Results for crystals that contain titanium: volume per atom, density of states near the Fermi level and formation energy

The following table holds volume per atom, density of states near the Fermi level and formation energy of 11 crystals that contain titanium, as computed with r2SCAN+D3(BJ) in VASP 6.6.1.

| crystal | structure | volume per atom (Å³) | DOS within 0.2 eV of the Fermi level (states/eV per atom) | formation energy (eV/atom) |
|---|---|---|---|---|
| TiPtTe2Se2 | Pm | 24.3 | 0.14 | -0.69 |
| TiPtTe2Se2 | Cm | 24.1 | 0.19 | -0.75 |
| TiMoTe2Se2 | P3m1 | 23.8 | 0.24 | -0.71 |
| TiTaSe4 | P-3m1 | 21.9 | 0.43 | -1.11 |
| Ti2PTe2 | R-3m | 21.8 | 0.41 | -1.05 |
| TiWSe3S | P3m1 | 20.5 | 0.31 | -0.95 |
| TiWSe2S2 | P-6m2 | 19.8 | 0.41 | -1.02 |
| TiS2 | P6_3/mmc | 19.2 | 0.23 | -1.41 |
| Ti2WS6 | P-6m2 | 19.1 | 0.28 | -1.24 |
| TiWS4 | Cm | 18.4 | 0.46 | -1.13 |
| TiMoS4 | Cm | 18.2 | 0.55 | -1.15 |

Among these crystals, TiPtTe2Se2 (Pm) shows the largest volume per atom (24.3 Å³), while TiMoS4 shows the smallest (18.2 Å³). We see a general tendency for a higher formation energy to go with a larger volume per atom. TiWSe3S and TiTaSe4 do not fit the tendency. With the higher formation energy (-0.95 eV/atom against -1.11 eV/atom), TiWSe3S still has the smaller volume per atom (20.5 Å³ against 21.9 Å³). Among these crystals, 6 contain sulfur. Their volume per atom averages 19.2 Å³, while the rest average 23.2 Å³. These results do not settle whether all the crystals can be made. A few of them exist only on paper.